This table holds electron affinity, minimum direct gap and ionisation energy for 9 films that contain oxygen. The values come from PBE+D3(BJ) calculations in CP2K. Before these calculations, each structure was relaxed with PBEsol.

| crystal | crystal structure | film | electron affinity (eV) | minimum direct gap (eV) | ionisation energy (eV) |
|---|---|---|---|---|---|
| GaAuO3(010) | Cc | 12.5 Å | 4.991 | 1.4 | 6.35 |
| Al2O3(001) | C2/m | 5.5 Å | 3.682 | 3.1 | 6.79 |
| Mg3ZnO4(110) | P4/mmm | 8.5 Å | 2.428 | 2.8 | 4.84 |
| MgZn2CdO4(010) | Cm | 5.0 Å | 4.121 | 1.6 | 5.70 |
| MgO(110) | rock salt | 10.4 Å | 2.727 | 2.0 | 4.76 |
| MgZn3O4(11-20) | R3m | 8.1 Å | 4.144 | 1.6 | 5.72 |
| SnSiO4(010) | Cmmm | 9.7 Å | 5.565 | 1.4 | 6.93 |
| SiGeO4(001) | P2_1 | 14.1 Å | 5.150 | 2.9 | 8.03 |
| GaInO3(0001) | R-3 | 9.4 Å | 4.533 | 1.9 | 6.47 |

SiGeO4(001) has the highest ionisation energy in the table (8.03 eV), and MgO(110) has the lowest (4.76 eV). The ionisation energy tends to be higher where the electron affinity is larger. GaAuO3(010) runs against this: its electron affinity is larger than that of Al2O3(001) (4.991 eV against 3.682 eV), but its ionisation energy is lower (6.35 eV against 6.79 eV). Averaged over the 4 crystals that contain magnesium, the ionisation energy is 5.25 eV. The remaining crystals average 6.91 eV.